## Table of formation energy, minimum optical phonon frequency, maximum zone-centre phonon frequency without LO shift and elastic constant C12 for crystals of space group R-3m

For 11 crystals of space group R-3m, the formation energy, minimum optical phonon frequency, maximum zone-centre phonon frequency without LO shift and elastic constant C12 were calculated with PET-MAD-S 1.6 using UPET, and the results are collected in the table below.

| crystal | formation energy (eV/atom) | min. optical phonon at Γ (cm⁻¹) | max. phonon at Γ, no LO shift (cm⁻¹) | C12 (GPa) |
|---|---|---|---|---|
| CsLaTe2 | -1.81 | 53.31 | 123 | 11.9 |
| Li4AgI5 | -1.28 | 29.50 | 301 | 13.7 |
| BaCaCl2F2 | -3.25 | 31.93 | 283 | 37.7 |
| Bi4TeSe3 | -0.13 | 36.74 | 133 | 60.6 |
| MgAg4Sb2 | -0.04 | 34.26 | 160 | 74.7 |
| ZrTaB2 | -0.55 | 167.60 | 562 | 84.6 |
| LiAu4 | -0.20 | 24.94 | 408 | 103.0 |
| ScVC2 | -0.64 | 130.81 | 739 | 114.5 |
| ZrCdN2 | -0.97 | 90.92 | 580 | 115.4 |
| ZrHf3N4 | -1.93 | 89.53 | 517 | 118.6 |
| Y5Al2N7 | -1.65 | -186.36 | 652 | 134.5 |

The highest elastic constant C12 in the table belongs to Y5Al2N7, at 134.5 GPa, and the lowest to CsLaTe2, at 11.9 GPa. The elastic constant C12 and the maximum zone-centre phonon frequency without LO shift broadly move together: crystals with a higher elastic constant C12 mostly show a higher maximum zone-centre phonon frequency without LO shift.

The tendency does not hold for Bi4TeSe3 and Li4AgI5. The elastic constant C12 is 60.6 GPa for Bi4TeSe3 and 13.7 GPa for Li4AgI5, while the maximum zone-centre phonon frequency without LO shift is 133 cm⁻¹ and 301 cm⁻¹ respectively, so the maximum zone-centre phonon frequency without LO shift of Bi4TeSe3 is lower. The comparison of ZrHf3N4 with ScVC2 also runs counter to the trend. With 118.6 GPa, ZrHf3N4 has the higher elastic constant C12 (the value for ScVC2 is 114.5 GPa), but its maximum zone-centre phonon frequency without LO shift of 517 cm⁻¹ is lower than the 739 cm⁻¹ obtained for ScVC2. For the 3 entries that contain nitrogen, the mean elastic constant C12 comes to 122.8 GPa. For all other entries it is 62.6 GPa. Imaginary phonon frequencies are listed as negative numbers. Where one appears, the structure is unstable in the form calculated.